Crystals that contain oxygen: calculated band gaps

For 8 crystals that contain oxygen, we calculated the band gaps with PBE, using SIESTA 5.4.2, and the results are collected in the table below. Before these calculations, the structures had been relaxed with r2SCAN. The column for mean atomic mass is derived from each formula and does not depend on the calculations.

```json
[
  {"crystal": "CaMoO4 (I4_1/a)", "band gap (eV)": 3.34, "mean atomic mass (u)": 33.3},
  {"crystal": "ZrO2 (Pca2_1)", "band gap (eV)": 3.77, "mean atomic mass (u)": 41.1},
  {"crystal": "Ta3NbN4O4 (Cm)", "band gap (eV)": 1.99, "mean atomic mass (u)": 63.0},
  {"crystal": "HgBi2O6 (P4_2/mnm)", "band gap (eV)": 0.00, "mean atomic mass (u)": 79.4},
  {"crystal": "BaZr2PbO6 (P4/mmm)", "band gap (eV)": 3.33, "mean atomic mass (u)": 62.3},
  {"crystal": "Sc2O3 (R-3c)", "band gap (eV)": 4.17, "mean atomic mass (u)": 27.6},
  {"crystal": "ScBiO4 (I-4)", "band gap (eV)": 2.19, "mean atomic mass (u)": 53.0},
  {"crystal": "LuTaO4 (Pc)", "band gap (eV)": 3.63, "mean atomic mass (u)": 70.0}
]
```

Of all the entries, Sc2O3 reaches the largest band gap, 4.17 eV, whereas HgBi2O6 shows the smallest, 0.00 eV. Crystals with a higher mean atomic mass tend to have a smaller band gap. An exception is LuTaO4: its mean atomic mass is higher than that of ScBiO4 (70.0 u against 53.0 u), yet its band gap is larger (3.63 eV against 2.19 eV).